### Comparing effective hole mass and band gap across crystals that contain indium

The effective hole mass and band gap shown below were not measured but calculated, with LDA in SIESTA 5.4.2, for 13 crystals that contain indium. Before these calculations, the crystal structures had already been relaxed with a different method, PBEsol.

| crystal | hole mass (mₑ) | band gap (eV) |
|---|---|---|
| YAlGaInO6 (R3) | 2.101 | 2.756 |
| AlGa2InO6 (R3) | 1.652 | 2.616 |
| Y2Sc2GaInN6 (C2) | 0.925 | 1.006 |
| RbInS2 (I-42d) | 0.745 | 1.826 |
| Sr2YInSe5 (Cmc2_1) | 0.507 | 1.202 |
| AlGaInN3 (Cm) | 0.455 | 1.507 |
| Ba2YInSe5 (Cmc2_1) | 0.438 | 1.006 |
| Ga3In2N5 (R3m) | 0.213 | 0.329 |
| AlGa2In2P5 (R3m) | 0.206 | 0.873 |
| Ga2InP3 (P3m1) | 0.183 | 0.881 |
| Al2InAs3 (I-4m2) | 0.150 | 0.969 |
| Al3InSb4 (P-4m2) | 0.131 | 0.902 |
| Al2GaInSb4 (Cm) | 0.075 | 0.354 |

As a rule of thumb for this table, a larger effective hole mass mostly comes with a larger band gap, even if not every pair of crystals follows it. We should not expect the rule to hold for every pair. For Ga3In2N5 and Al3InSb4, the effective hole mass values are 0.213 mₑ and 0.131 mₑ, so Ga3In2N5 has the larger one, but the band gap values are 0.329 eV and 0.902 eV, and the band gap of Ga3In2N5 is smaller.

We see the same kind of exception when we compare Y2Sc2GaInN6 with AlGaInN3. The effective hole mass of Y2Sc2GaInN6 is larger, 0.925 mₑ rather than 0.455 mₑ, but its band gap is smaller, with 1.006 eV for Y2Sc2GaInN6 and 1.507 eV for AlGaInN3. Reading down the column, we find that the band gap is largest for YAlGaInO6, at 2.756 eV, and smallest for Ga3In2N5, at 0.329 eV. Band gaps from LDA are generally smaller than what measurements give, and this should be kept in mind when reading them.